Calculated minimum direct gaps of crystals that contain lead

Here we give the minimum direct gaps of 11 crystals that contain lead. The values come from PBE calculations in GPAW 26.7.0. Before these calculations, all structures had been relaxed with PBEsol. The calculations do not give the mean atomic mass. We obtain it from the formula.

```json
[
  {"crystal": "Pb3Te2Se", "structure": "I4/mmm", "minimum direct gap (eV)": 0.34, "mean atomic mass (u)": 159.30},
  {"crystal": "Pb6Te2Se3S", "structure": "Pm", "minimum direct gap (eV)": 0.35, "mean atomic mass (u)": 147.28},
  {"crystal": "WPbO5", "structure": "I4mm", "minimum direct gap (eV)": 0.64, "mean atomic mass (u)": 67.29},
  {"crystal": "NbPb2SbO6", "structure": "Pmm2", "minimum direct gap (eV)": 1.16, "mean atomic mass (u)": 72.51},
  {"crystal": "SnPbO3", "structure": "I4/m", "minimum direct gap (eV)": 1.72, "mean atomic mass (u)": 74.78},
  {"crystal": "La2ZrPbO6", "structure": "R32", "minimum direct gap (eV)": 1.80, "mean atomic mass (u)": 67.22},
  {"crystal": "ZrSn2PbO6", "structure": "Fm-3m", "minimum direct gap (eV)": 1.81, "mean atomic mass (u)": 63.18},
  {"crystal": "PbTiO3", "structure": "I4/m", "minimum direct gap (eV)": 2.26, "mean atomic mass (u)": 60.61},
  {"crystal": "Ba2ZrPbO6", "structure": "Fm-3m", "minimum direct gap (eV)": 2.50, "mean atomic mass (u)": 66.91},
  {"crystal": "CaTi2PbO6", "structure": "Pmm2", "minimum direct gap (eV)": 2.62, "mean atomic mass (u)": 43.90},
  {"crystal": "HfTiPb2O6", "structure": "I4mm", "minimum direct gap (eV)": 2.62, "mean atomic mass (u)": 73.68}
]
```

The minimum direct gap and the mean atomic mass tend to move in opposite ways. A larger minimum direct gap usually comes with a lower mean atomic mass. Compare HfTiPb2O6 and ZrSn2PbO6: minimum direct gap 2.62 eV and 1.81 eV, mean atomic mass 73.68 u and 63.18 u. Here the crystal with the larger minimum direct gap has the higher mean atomic mass, against the trend. The minimum direct gap averages 2.50 eV over the 3 crystals that contain titanium. Over the other crystals it averages 1.29 eV.